Calculated outward shift of the neighbours and maximum shift of a host atom for nitrogen vacancies in crystals that contain nitrogen

The table below lists the outward shift of the neighbours and maximum shift of a host atom of 7 nitrogen vacancies in crystals that contain nitrogen, all calculated with PET-OMat-S in UPET.

```
crystal,crystal structure,defect,mean outward shift of neighbours (Å),max. shift of a host atom (Å)
MoN,P6_3/mmc,"N vacancy, cell of 31 atoms",-0.01,0.1
Hf2CN,P4/mmm,"N vacancy, cell of 31 atoms",0.06,0.1
BN,wurtzite,"N vacancy, cell of 47 atoms",0.06,0.1
Al2PN,P3m1,"N vacancy, cell of 35 atoms",0.13,0.3
Si3N4,P31c,"N vacancy (site 2 of 4), cell of 27 atoms",-0.02,0.0
InN,zinc blende,"N vacancy, cell of 31 atoms",-0.04,0.0
Si3Ge3N8,P-6,"N vacancy (next to 3 Si), cell of 27 atoms",-0.04,0.1
```

Most of the time, the crystals whose outward shift of the neighbours is larger are also the ones whose maximum shift of a host atom is larger. This does not hold for the N vacancy in Si3N4 and the N vacancy in Si3Ge3N8, though: the outward shift of the neighbours of the N vacancy in Si3N4 is larger (-0.02 Å compared with -0.04 Å), yet its maximum shift of a host atom is smaller than that of the N vacancy in Si3Ge3N8 (0.0 Å compared with 0.1 Å).